**Crystals of space group P4/mmm: density and bulk modulus**

I ran PBE calculations in SIESTA 5.4.2 for 11 crystals of space group P4/mmm, and the table collects the resulting density and bulk modulus. Unlike the other values, the mean atomic mass comes straight from the chemical formula.

| crystal | density (g/cm³) | mean atomic mass (u) | bulk modulus (GPa) |
|---|---|---|---|
| CoRu2W | 13.6 | 111 | 306.7 |
| CuPbO2 | 8.9 | 76 | 109.2 |
| NaPbO2 | 7.5 | 66 | 90.7 |
| Pb2SeS | 7.5 | 131 | 48.7 |
| SnPbF4 | 6.5 | 67 | 78.6 |
| MgHgS2 | 5.9 | 72 | 71.5 |
| LiCd | 5.5 | 60 | 29.5 |
| AlIn | 5.3 | 71 | 46.2 |
| YAlN2 | 4.9 | 36 | 172.8 |
| Ca2AsH | 2.9 | 39 | 43.0 |
| ScH2F | 1.8 | 16 | 56.5 |

- The densities range from 1.8 g/cm³ for ScH2F up to 13.6 g/cm³ for CoRu2W.
- The density and the mean atomic mass largely move in step: the higher the one, the higher the other, as a rule.
- The rule does not hold for NaPbO2 compared with MgHgS2. Its density is higher (7.5 g/cm³ versus 5.9 g/cm³), but its mean atomic mass is lower (66 u versus 72 u).
- It may seem surprising that MgHgS2, with its heavier atoms, is the less dense of the two. The explanation is the space each atom occupies, 20.39 Å³ for MgHgS2 against 14.56 Å³ for NaPbO2. Because density is mean atomic mass over volume per atom, the larger volume outweighs the heavier mass.

PBE usually gives volumes slightly larger than measured, and so densities slightly too low.